**Table of band gap and effective hole mass for crystals that contain selenium**

For 8 crystals that contain selenium, PW91 calculations in GPAW yield the band gap and effective hole mass shown in the table. The structures are relaxed with rev-vdW-DF2 first and then used as they are.

| crystal | band gap (eV) | hole mass (mₑ) |
|---|---|---|
| W2Mo2Te7Se (P3m1) | 0.514 | 1.35 |
| GeSnSeS (Pmc2_1) | 0.449 | 0.32 |
| Ge2SeS (Cc) | 0.898 | 0.42 |
| Ge3SnTeSe3 (Pm) | 0.517 | 0.35 |
| WMoTe3Se (C2/m) | 0.738 | 1.83 |
| Ge2Sn2Se3S (Pm) | 0.708 | 0.42 |
| Sn3Se5S (P3m1) | 0.484 | 0.71 |
| Sn4TeSe2S (Pm) | 0.505 | 0.44 |

Ge2SeS has the largest band gap in the table, at 0.898 eV, and GeSnSeS the smallest, at 0.449 eV. These results do not tie the band gap to the effective hole mass in any consistent way. The mean band gap is 0.533 eV over the 5 crystals that contain tin and 0.717 eV over the others.

The calculations say nothing about whether each of these crystals can be made. Some of them exist only on paper.